Effective hole mass and effective electron mass calculated for crystals that contain magnesium

The table lists the effective hole mass and effective electron mass of 6 crystals that contain magnesium, calculated with vdW-DF3-opt1 in Quantum ESPRESSO 7.5. The structures used here had been relaxed with HSE06 in a previous step. The column with the mean atomic mass follows from the formula alone.

```
crystal     structure  hole mass (mₑ)  electron mass (mₑ)  mean atomic mass (u)
MgTiO3            R3c            1.90                 1.9                  24.0
MgSe      zinc blende            0.51                 0.2                  51.6
Mg3CdSe4        P-43m            0.43                 0.2                  62.7
MgCdSe2         P-4m2            0.33                 0.1                  73.7
MgCd3Se4        P-43m            0.24                 0.1                  84.7
MgCd4Te5          R3m            0.18                 0.1                 111.2
```

Ordered by mean atomic mass, the crystals fall in exactly the reverse sequence of their order by effective hole mass, with no exception. In this set, MgCd4Te5 has the smallest effective hole mass, 0.18 mₑ, and MgTiO3 the largest, 1.90 mₑ.